This table gives calculated values, not measured ones: the density of states near the Fermi level and surface energy of 10 films that contain lutetium, obtained with r2SCAN in VASP.

| crystal | crystal structure | film | DOS within 0.2 eV of the Fermi level (states/eV per atom) | surface energy (J/m²) |
|---|---|---|---|---|
| LuCoCuP2(100) | I-4m2 | 3.8 Å | 0.3 | 1.20 |
| Lu2InPd2(100) | P4/mbm | 11.4 Å | 0.5 | 1.41 |
| LuBi(001) | rock salt | 18.4 Å | 0.1 | 0.54 |
| LuAl3(0001) | P6_3/mmc | 9.2 Å | 0.6 | 1.37 |
| ThLuAl6(11-20) | P-6m2 | 15.7 Å | 0.4 | 1.40 |
| Ba2LuCu3O6(101) | P4/mmm | 10.9 Å | 0.3 | 1.03 |
| Lu2AlGaB8(010) | Amm2 | 9.2 Å | 0.3 | 2.83 |
| LiLu2Pt(110) | Heusler | 7.2 Å | 0.9 | 1.17 |
| Lu2Pd2Pb(100) | P4/mbm | 7.7 Å | 0.6 | 1.25 |
| LuNi2B2C(100) | I4/mmm | 5.1 Å | 0.5 | 2.51 |

We find no clear link between the surface energy and the density of states near the Fermi level in this set. Of all entries, LiLu2Pt(110) reaches the highest density of states near the Fermi level (0.9 states/eV per atom), while LuBi(001) shows the lowest (0.1 states/eV per atom).